### Computed Fermi velocity and density of states near the Fermi level of crystals of two elements

In VASP, we ran SCAN calculations on 14 crystals of two elements. The table holds the resulting Fermi velocity and density of states near the Fermi level. For the structure relaxation, PBE was used, which is not the method behind the values shown here. Unlike the other columns, the mean atomic mass comes straight from the formula and not from the calculations.

```
crystal    structure  mean atomic mass (u)  mean Fermi velocity (×10⁵ m/s)  DOS within 0.2 eV of the Fermi level (states/eV per atom)
V3Ga            Cmmm                    56                             3.0                                                       1.07
YTe        NiAs type                   108                             3.9                                                       0.67
LuTe       NiAs type                   151                             4.0                                                       0.79
VB              Cmcm                    31                             4.0                                                       0.28
TaRu3     Cu3Au type                   121                             4.9                                                       1.09
NbRu3     Cu3Au type                    99                             5.0                                                       1.08
RuMo            R-3m                    99                             5.6                                                       0.95
CoCu         WC type                    61                             5.7                                                       0.48
AgTe     zinc blende                   118                             5.7                                                       0.86
NiSi            Pmmn                    43                             6.1                                                       0.27
NbMo            R-3m                    94                             6.2                                                       0.84
NiSi       NiAs type                    43                             7.5                                                       0.42
SiC          WC type                    20                            11.5                                                       0.26
SiSn       CsCl type                    73                            13.9                                                       0.52
```

Of all crystals in the table, TaRu3 has the highest density of states near the Fermi level (1.09 states/eV per atom), and SiC has the lowest density of states near the Fermi level (0.26 states/eV per atom). Crystals with a higher mean atomic mass tend to have a higher density of states near the Fermi level as well. Not every pair fits. Take YTe (mean atomic mass 108 u, density of states near the Fermi level 0.67 states/eV per atom) and V3Ga (mean atomic mass 56 u, density of states near the Fermi level 1.07 states/eV per atom): YTe has the higher mean atomic mass, yet its density of states near the Fermi level is lower. If you split the table into the 3 crystals that contain ruthenium and the rest, the mean density of states near the Fermi level is 1.04 states/eV per atom for the first group and 0.59 states/eV per atom for the second.